In this exercise we work with 12 crystals of two elements, whose maximum zone-centre phonon frequency without LO shift and effective electron mass were computed at the r2SCAN+rVV10 level in VASP.

| crystal | structure | max. phonon at Γ, no LO shift (cm⁻¹) | electron mass (mₑ) |
|---|---|---|---|
| B2O3 | R-3c | 1291.9 | 0.68 |
| MoS2 | R3m | 468.8 | 0.66 |
| MoS2 | P6_3/mmc | 472.6 | 0.63 |
| MoSe2 | P6_3/mmc | 354.2 | 0.58 |
| BN | P6_3/mmc | 1367.8 | 0.54 |
| MoTe2 | P6_3/mmc | 292.5 | 0.51 |
| BP | P6_3/mmc | 984.4 | 0.43 |
| SnS2 | CdI2 type | 350.9 | 0.42 |
| GeO | P4/nmm | 517.2 | 0.31 |
| GeSe | Pnma | 236.4 | 0.25 |
| InSe | P6_3/mmc | 228.5 | 0.11 |
| CdTe | zinc blende | 140.6 | 0.09 |

Effective electron mass and maximum zone-centre phonon frequency without LO shift tend to move together here, a larger effective electron mass mostly coming with a higher maximum zone-centre phonon frequency without LO shift. Against the tendency, MoS2 (R3m) combines a larger effective electron mass than BN (0.66 mₑ against 0.54 mₑ) with a maximum zone-centre phonon frequency without LO shift that is lower (468.8 cm⁻¹ against 1367.8 cm⁻¹).

Another exception appears with MoSe2 and BP: MoSe2 has the larger effective electron mass (0.58 mₑ against 0.43 mₑ), yet its maximum zone-centre phonon frequency without LO shift is lower than that of BP (354.2 cm⁻¹ against 984.4 cm⁻¹). The 4 crystals that contain molybdenum have a mean effective electron mass of 0.59 mₑ. The others average 0.35 mₑ. Consider the series MoS2 (P6_3/mmc) 0.63 mₑ, MoSe2 0.58 mₑ, MoTe2 0.51 mₑ. One element is replaced by the next heavier member of its group each time, and each step lowers the effective electron mass. The effective electron mass ranges from 0.09 mₑ for CdTe up to 0.68 mₑ for B2O3.